### Density of states near the Fermi level and work function for a set of films that contain silicon

The density of states near the Fermi level and work function listed here for 11 films that contain silicon are calculated values (PBEsol, VASP). Before the property calculations, each structure was relaxed with PBE.

| crystal | crystal structure | film | DOS within 0.2 eV of the Fermi level (states/eV per atom) | work function (eV) |
|---|---|---|---|---|
| HfTiSi2(010) | P2_1/m | 3.7 Å | 0.8 | 4.21 |
| WSi2(110) | I4/mmm | 11.4 Å | 0.5 | 4.38 |
| Ti4PdSi(11-20) | P-6m2 | 6.7 Å | 1.7 | 4.19 |
| Ni2SiGe(010) | P2_1/m | 6.8 Å | 0.4 | 4.71 |
| Ti2SiGe3(100) | C2 | 8.7 Å | 0.6 | 4.30 |
| TiSi(010) | Pnma | 3.6 Å | 0.9 | 4.34 |
| Co2NiSi6(10-10) | P-3m1 | 13.2 Å | 0.4 | 4.93 |
| PdPtSi4(11-20) | R-3m | 8.7 Å | 0.4 | 4.64 |
| NiSi(001) | Pnma | 8.4 Å | 0.5 | 4.59 |
| NiSi2(110) | fluorite | 9.6 Å | 0.3 | 4.83 |
| Al3Ru5Si2(110) | – | 11 Å, Si at the surface | 0.8 | 4.86 |

In this table, a higher density of states near the Fermi level usually comes with a smaller work function. The tendency fails for Al3Ru5Si2(110) compared with WSi2(110). Its density of states near the Fermi level is higher (0.8 states/eV per atom against 0.5 states/eV per atom), but its work function is larger (4.86 eV against 4.38 eV). Averaged over the 4 crystals that contain titanium, the work function is 4.26 eV, against 4.71 eV for the rest.